Using SevenNet-0 in SevenNet, we calculated the mean nearest-neighbour distance and density of 20 crystals that contain cadmium, and the results are collected in the table below. Unlike the other columns, the mean atomic mass was not calculated but simply read off the chemical formula.

| crystal | mean atomic mass (u) | mean nearest-neighbour distance (Å) | density (g/cm³) |
|---|---|---|---|
| Li6Tl5Cd (P3m1) | 98 | 2.97 | 7.6 |
| CdS (wurtzite) | 72 | 2.57 | 4.6 |
| Zn2CdGeSn2O8 (C2/m) | 49 | 2.10 | 6.0 |
| CdGeAs2 (Amm2) | 84 | 2.51 | 5.2 |
| MgCdS2 (P-4m2) | 50 | 2.50 | 3.4 |
| Zn4CdO5 (R3m) | 45 | 2.01 | 5.7 |
| Cd2SeS (Pmc2_1) | 84 | 2.60 | 5.0 |
| Mg6CdO7 (I4/mmm) | 26 | 2.10 | 4.2 |
| CsCdCl3 (cubic perovskite) | 70 | 2.89 | 3.8 |
| ZnCdTeSe (R3m) | 96 | 2.59 | 5.4 |
| MgZnCd2O4 (Pm) | 47 | 2.05 | 5.4 |
| MnCdS2 (P3m1) | 58 | 2.46 | 4.0 |
| CdCu2GeO4 (I4mm) | 47 | 2.03 | 6.4 |
| Sc3CdAg2Sn3 (Amm2) | 91 | 2.87 | 6.8 |
| BaCdSbF (P4/nmm) | 98 | 2.84 | 6.1 |
| Ga2Cd4AgAuO8 (C2) | 64 | 2.02 | 6.7 |
| Zn5CdSb4 (P-42m) | 93 | 2.76 | 5.7 |
| Mg2Zn2CdO5 (Imm2) | 37 | 2.02 | 4.7 |
| Mg2Zn3CdO6 (R3) | 38 | 2.01 | 4.8 |
| AlGaCdS4 (P2) | 48 | 2.33 | 3.4 |

CdGeAs2 (2.51 Å) and MgCdS2 (2.50 Å) are a near match in mean nearest-neighbour distance. In mean atomic mass, however, they stand well apart, at 84 u and 50 u. As a loose trend, the mean atomic mass is higher in those crystals whose mean nearest-neighbour distance is larger. The comparison of CsCdCl3 with ZnCdTeSe goes against the trend. With 2.89 Å to 2.59 Å, CsCdCl3 has the larger mean nearest-neighbour distance, but with 70 u to 96 u, its mean atomic mass is the lower of the two.